Here are 11 crystals of space group I4/mmm with their elastic constant C12, elastic constant C11 and mean nearest-neighbour distance. None of these numbers were measured. They come from r2SCAN calculations run in the unnamed code.

```
crystal      C12 (GPa)  C11 (GPa)  mean nearest-neighbour distance (Å)
Na                   8          8                                3.661
Na4LiBr5            17         41                                2.872
TaNb2              138        268                                2.852
K2Na3Cl5            20         37                                2.818
SrGe4               36        119                                2.789
CuPt8              185        375                                2.714
TaGa3              110        258                                2.680
Sc2FeGe2Sn4         65        107                                2.657
Sc2Ga4FeGe2         41        172                                2.557
LiAgS               48         48                                2.372
VO2                 84         81                                1.764
```

As a rule, the elastic constant C12 goes up with the elastic constant C11. It is a tendency, not a law. The tendency does not hold for Sc2Ga4FeGe2 and VO2. With 172 GPa against 81 GPa, Sc2Ga4FeGe2 has the higher elastic constant C11, but with 41 GPa against 84 GPa, its elastic constant C12 is lower. Group the crystals by whether they contain sodium. The 3 that do have a mean elastic constant C11 of 29 GPa. The others have 178 GPa. The elastic constant C11 ranges from 8 GPa for Na up to 375 GPa for CuPt8.